Calculations with LDA in GPAW were carried out for 10 crystals that contain bismuth, and the resulting band gap, bulk modulus and mean nearest-neighbour distance are tabulated below. The mean atomic mass is not a calculated result but follows from the formula.

```json
[
  {"crystal": "CaLiBi", "structure": "half-Heusler", "band gap (eV)": 1.44, "bulk modulus (GPa)": 31.6, "mean atomic mass (u)": 85.3, "mean nearest-neighbour distance (Å)": 3.0568},
  {"crystal": "NaTi2BiO6", "structure": "P4mm", "band gap (eV)": 2.27, "bulk modulus (GPa)": 112.5, "mean atomic mass (u)": 42.4, "mean nearest-neighbour distance (Å)": 1.9465},
  {"crystal": "KSnBi", "structure": "P6_3mc", "band gap (eV)": 0.00, "bulk modulus (GPa)": 24.3, "mean atomic mass (u)": 122.3, "mean nearest-neighbour distance (Å)": 3.1322},
  {"crystal": "BaCa2Bi2", "structure": "P-3m1", "band gap (eV)": 1.01, "bulk modulus (GPa)": 32.2, "mean atomic mass (u)": 127.1, "mean nearest-neighbour distance (Å)": 3.2256},
  {"crystal": "Li9BiSb2", "structure": "Immm", "band gap (eV)": 0.64, "bulk modulus (GPa)": 35.8, "mean atomic mass (u)": 42.9, "mean nearest-neighbour distance (Å)": 2.7771},
  {"crystal": "TiCoBi", "structure": "half-Heusler", "band gap (eV)": 0.97, "bulk modulus (GPa)": 150.5, "mean atomic mass (u)": 105.3, "mean nearest-neighbour distance (Å)": 2.5493},
  {"crystal": "BaBi3", "structure": "Cu3Au type", "band gap (eV)": 0.00, "bulk modulus (GPa)": 49.8, "mean atomic mass (u)": 191.1, "mean nearest-neighbour distance (Å)": 3.5490},
  {"crystal": "AlInBi2", "structure": "P-4m2", "band gap (eV)": 0.00, "bulk modulus (GPa)": 42.9, "mean atomic mass (u)": 139.9, "mean nearest-neighbour distance (Å)": 2.7667},
  {"crystal": "Be2BiI", "structure": "P3m1", "band gap (eV)": 0.00, "bulk modulus (GPa)": 29.4, "mean atomic mass (u)": 88.5, "mean nearest-neighbour distance (Å)": 2.4401},
  {"crystal": "SrBi3", "structure": "Cu3Au type", "band gap (eV)": 0.00, "bulk modulus (GPa)": 52.4, "mean atomic mass (u)": 178.6, "mean nearest-neighbour distance (Å)": 3.4892}
]
```

The mean atomic mass mostly decreases as the band gap increases. An exception is BaCa2Bi2: its band gap is larger than that of Be2BiI (1.01 eV against 0.00 eV), yet its mean atomic mass is higher (127.1 u against 88.5 u).